**Table: defect formation energy and density of states near the Fermi level of point defects in crystals that contain antimony**

Calculations with PBEsol in Quantum ESPRESSO gave the defect formation energy and density of states near the Fermi level listed here. The table holds 16 point defects in crystals that contain antimony.

| crystal | crystal structure | defect | defect formation energy (eV) | DOS within 0.4 eV of the Fermi level (states/eV per atom) |
|---|---|---|---|---|
| Sb2Te3 | Immm | Sb vacancy (site 2 of 2), cell of 29 atoms | 0.1 | 0.55 |
| Ga2InSbN2 | Imm2 | Sb vacancy, cell of 29 atoms | 0.2 | 0.13 |
| Ni3Pt3Sb2 | P-4m2 | Sb vacancy (next to 4 Ni and 8 Pt), cell of 31 atoms | 0.5 | 0.72 |
| CaCuSb | P6_3/mmc | Ca vacancy, cell of 23 atoms | 3.3 | 0.38 |
| CaZn2SbAs | P3m1 | Zn vacancy (4-fold site), cell of 29 atoms | 0.9 | 0.17 |
| Zn2Ni2SbAs | P4mm | Sb-on-As antisite, cell of 24 atoms | 0.0 | 0.39 |
| LaPd2Sb2 | P4/nmm | Sb vacancy (5-fold site), cell of 29 atoms | 2.9 | 0.50 |
| TiGeSb | P4/nmm | Sb vacancy, cell of 23 atoms | 2.8 | 0.59 |
| LiMgSb | half-Heusler | Li vacancy, cell of 23 atoms | 0.5 | 0.28 |
| MnIrSb | half-Heusler | Sb interstitial, cell of 25 atoms | 1.1 | 0.48 |
| CoRuSi2Sb2 | R3m | Ru-on-Sb antisite (next to 1 Co, 3 Ru and 6 Si), cell of 24 atoms | 0.4 | 0.47 |
| ZrGeSb | P4/nmm | Ge vacancy, cell of 23 atoms | 2.2 | 0.41 |
| Ga3SbAsP | P3m1 | Sb vacancy, cell of 23 atoms | 1.9 | 0.12 |
| Y2CuAuSb4 | P-4m2 | Au-on-Sb antisite (site 3 of 3), cell of 32 atoms | 0.7 | 0.33 |
| LaSb | rock salt | H interstitial, cell of 33 atoms | 0.5 | 0.22 |
| CrSb2 | I4/mcm | Li interstitial, cell of 25 atoms | 1.8 | 0.64 |

The Ca vacancy in CaCuSb has the highest defect formation energy, at 3.3 eV. The Sb-on-As antisite in Zn2Ni2SbAs has the lowest, at 0.0 eV. In this table, density of states near the Fermi level and defect formation energy show no clear relation. The defect energies assume neutral defects. The reference for exchanged atoms is the pure elements.